The table lists the band gap, formation energy and density of 8 crystals of space group C2, calculated with PBEsol in VASP. The band gaps here come from PBEsol, which usually gives values below the measured ones. Whether every crystal here can be made is not something these calculations answer, and some exist only on paper.

\begin{tabular}{lrrr}
\hline
crystal & band gap (eV) & formation energy (eV/atom) & density (g/cm³) \\
\hline
Al3Ga2Sb5 & 0.84 & -0.1123 & 4.74 \\
GeSnTe2 & 0.00 & -0.1760 & 6.48 \\
Ga2In3As5 & 0.00 & -0.2363 & 5.51 \\
Al2In5N7 & 0.54 & -0.4170 & 6.22 \\
HfTaSi2Ge2 & 0.00 & -0.4846 & 9.88 \\
CsCuH2O2 & 2.34 & -0.9948 & 3.62 \\
HfTaN2 & 0.00 & -1.5435 & 14.75 \\
ZrHf2TiNb2N6 & 0.00 & -1.7257 & 9.79 \\
\hline
\end{tabular}

The density ranges from 3.62 g/cm³ for CsCuH2O2 to 14.75 g/cm³ for HfTaN2. As a tendency, a larger band gap goes with a lower density. A few crystals may depart from it. Compare Al2In5N7 with Ga2In3As5: the band gap is larger for Al2In5N7 (0.54 eV) than for Ga2In3As5 (0.00 eV), while the density of Al2In5N7 (6.22 g/cm³) is higher than that of Ga2In3As5 (5.51 g/cm³). This is an exception to the tendency. The 3 crystals that contain hafnium have a mean density of 11.47 g/cm³. For the others, the mean is 5.31 g/cm³.